### Maximum zone-centre phonon frequency without LO shift, Young's modulus, band gap and transverse speed of sound in crystals that contain iodine

For 11 crystals that contain iodine I computed the maximum zone-centre phonon frequency without LO shift, Young's modulus, band gap and transverse speed of sound using PBEsol as implemented in Quantum ESPRESSO 7.5. The values are collected below.

| crystal | structure | max. phonon at Γ, no LO shift (cm⁻¹) | Young's modulus (GPa) | band gap (eV) | transverse speed of sound (km/s) |
|---|---|---|---|---|---|
| Cs2IBr | Heusler | 70.4 | 17.84 | 4.1 | 1.22 |
| CsRbICl | P4mm | 93.3 | 12.38 | 4.1 | 1.18 |
| SrI2 | fluorite | 88.3 | 22.37 | 3.0 | 1.34 |
| Ba2CuIO2 | R-3m | 647.2 | 39.08 | 2.1 | 1.69 |
| CsRbGe2I6 | Pm | 182.7 | 8.75 | 2.0 | 0.86 |
| Sr2IN | R-3m | 351.5 | 70.10 | 1.8 | 2.36 |
| Ca2AsI | R-3m | 231.2 | 52.54 | 1.4 | 2.32 |
| Ag2ICl | P3m1 | 188.3 | 12.26 | 0.8 | 0.89 |
| CsSr2AsI2 | P-6m2 | 166.6 | 32.45 | 0.6 | 1.69 |
| ScCu2IN2 | P-6m2 | 430.4 | 116.38 | 0.0 | 2.62 |
| AuI | zinc blende | 71.1 | 19.25 | 0.0 | 0.90 |

On the whole, the transverse speed of sound is higher where the Young's modulus is higher. AuI does not fit this: its Young's modulus is higher than that of Cs2IBr (19.25 GPa against 17.84 GPa), yet its transverse speed of sound is lower (0.90 km/s against 1.22 km/s). Keep in mind that calculations of this kind do not establish that the crystals can be made. Some exist only on paper.